### How films that contain zinc compare in ionisation energy and mean nearest-neighbour distance

Calculations with PBE in GPAW supply the ionisation energy and mean nearest-neighbour distance of 11 films that contain zinc, which the following table sets side by side.

```
crystal           crystal structure                   film  ionisation energy (eV)  mean nearest-neighbour distance (Å)
ZnSiN2(010)                  Pna2_1                 15.8 Å                    6.07                                1.808
ZnWO4(001)                     P2/c                  7.5 Å                    7.54                                1.836
ZnSiAsP(11-20)                  R3m                  3.9 Å                    4.87                                2.256
Zn2SeS(11-20)                     –  8 Å, S at the surface                    6.04                                2.333
MgZn2CdS4(11-20)               P3m1                  6.0 Å                    6.12                                2.341
Zn2CdSe2S(010)                   Cm                  8.1 Å                    5.81                                2.394
Zn3TeSeS(11-20)                P3m1                  6.1 Å                    5.62                                2.402
ZnGeAs2(110)                  I-42d                  6.1 Å                    5.02                                2.441
ZnSe(110)               zinc blende                 16.2 Å                    5.68                                2.450
ZnHgSe2(11-20)                  R3m                  4.2 Å                    5.67                                2.465
Cs2CaZnBr6(110)               Fm-3m                 15.7 Å                    6.39                                2.839
```

ZnWO4(001) has the highest ionisation energy in the table, 7.54 eV, while ZnSiAsP(11-20) has the lowest, 4.87 eV. We find no obvious pattern linking the ionisation energy to the mean nearest-neighbour distance across the table. With an ionisation energy of 6.07 eV against 6.04 eV, ZnSiN2(010) and Zn2SeS(11-20) look alike, yet their mean nearest-neighbour distances differ clearly: 1.808 Å for ZnSiN2(010), 2.333 Å for Zn2SeS(11-20).